The values in the table are not measured but calculated: maximum atomic spin moment and maximum gap near the Fermi level for 6 point defects in crystals that contain oxygen, obtained with WC in SIESTA. The crystal structures used here had been relaxed beforehand with PBE.

| crystal | crystal structure | defect | max. spin moment of an atom (μB) | max. gap near the Fermi level (eV) |
|---|---|---|---|---|
| Li2NbBiO6 | R-3 | Sn-doped, cell of 40 atoms | 0.09 | 1.0 |
| Na2MgSiO4 | Pc | Na vacancy (site 2 of 2), cell of 31 atoms | 0.14 | 3.7 |
| ZnO | rock salt | Zn vacancy, cell of 31 atoms | 0.15 | 0.9 |
| MgZnO2 | P3m1 | Zn vacancy, −1% biaxial strain in the (0001) plane, cell of 35 atoms | 0.33 | 1.9 |
| LaSc2AlO6 | R3 | Sn-doped, cell of 40 atoms | 0.33 | 2.2 |
| LiCrO2 | C2/m | O vacancy, cell of 31 atoms | 2.91 | 1.2 |

If we sort the crystals by maximum gap near the Fermi level, the maximum atomic spin moment goes up and down without a clear pattern. The largest maximum atomic spin moment in the table is that of the O vacancy in LiCrO2, at 2.91 μB. At the other end stands Sn-doped Li2NbBiO6, with 0.09 μB.